# A table of mean nearest-neighbour distance and density for crystals of space group Pnnm

For 18 crystals of space group Pnnm, the mean nearest-neighbour distance and density were computed with PET-OMat-S. The program used was UPET. The table summarises the results. We should point out that the mean atomic mass is simply obtained from the formula and was not calculated.

| crystal | mean nearest-neighbour distance (Å) | density (g/cm³) | mean atomic mass (u) |
|---|---|---|---|
| CuSe2 | 2.45 | 6.2 | 73.8 |
| PbO2 | 2.20 | 8.9 | 79.7 |
| CuPdSn2 | 2.68 | 8.4 | 101.8 |
| CaI2 | 3.14 | 3.8 | 98.0 |
| WSb2 | 2.76 | 10.0 | 142.5 |
| InSe | 2.67 | 5.5 | 96.9 |
| Ag3Pd | 2.87 | 10.5 | 107.5 |
| Bi2SO2 | 2.41 | 8.7 | 96.4 |
| FeHSe2 | 1.88 | 6.3 | 53.7 |
| CoSb2 | 2.55 | 8.2 | 100.8 |
| CoCuGe2 | 2.44 | 7.6 | 66.9 |
| CuS2 | 2.16 | 4.3 | 42.6 |
| CuPtSn2 | 2.66 | 10.3 | 124.0 |
| FeS2 | 2.23 | 4.9 | 40.0 |
| FeB4 | 1.76 | 4.6 | 19.8 |
| PtGe2 | 2.54 | 10.4 | 113.4 |
| SiN | 1.75 | 2.7 | 21.0 |
| RuB4 | 1.80 | 5.8 | 28.9 |

The mean nearest-neighbour distance ranges from 1.75 Å for SiN to 3.14 Å for CaI2. The table suggests a connection between mean atomic mass and mean nearest-neighbour distance. Crystals with a higher mean atomic mass usually show a larger mean nearest-neighbour distance as well. The tendency does not hold for every pair. Compare CuPtSn2 and CaI2: CuPtSn2 has the higher mean atomic mass (124.0 u against 98.0 u), while its mean nearest-neighbour distance is smaller (2.66 Å against 3.14 Å). Compare CaI2 with Bi2SO2. With a mean atomic mass of 98.0 u and 96.4 u respectively, they are very close in this respect, whereas the mean nearest-neighbour distance is 3.14 Å for CaI2 and 2.41 Å for Bi2SO2.